For 9 crystals of two elements, the band gap, maximum zone-centre phonon frequency without LO shift, volume per atom and minimum optical phonon frequency were calculated with PBE+D3 using SIESTA. The results are given below.

```
crystal	band gap (eV)	max. phonon at Γ, no LO shift (cm⁻¹)	volume per atom (Å³)	min. optical phonon at Γ (cm⁻¹)
HgTe (P3_221)	0.2	171.6	30.5	22.5
ZnTe (P6_222)	0.7	206.4	26.1	44.0
InSe (C2/m)	0.7	212.5	27.1	50.2
InSe (P6_3/mmc)	0.2	227.0	30.4	19.4
ZnSe (P6_222)	0.8	247.8	21.1	57.9
ZnS (P6_222)	1.8	338.9	18.1	51.5
MgF2 (rutile)	6.7	490.4	11.4	79.9
SnO2 (rutile)	0.3	720.9	12.7	81.1
BP (wurtzite)	1.2	822.5	11.9	214.0
```

Down one group of the periodic table, the series ZnS 1.8 eV, ZnSe 0.8 eV, ZnTe 0.7 eV shows a band gap that falls step by step. In most cases, a larger band gap goes with a smaller volume per atom. The tendency does not hold for ZnSe and SnO2. Although ZnSe has the larger band gap, 0.8 eV compared with 0.3 eV, its volume per atom of 21.1 Å³ is larger than the 12.7 Å³ of SnO2. With PBE+D3, calculated band gaps are typically below the measured values.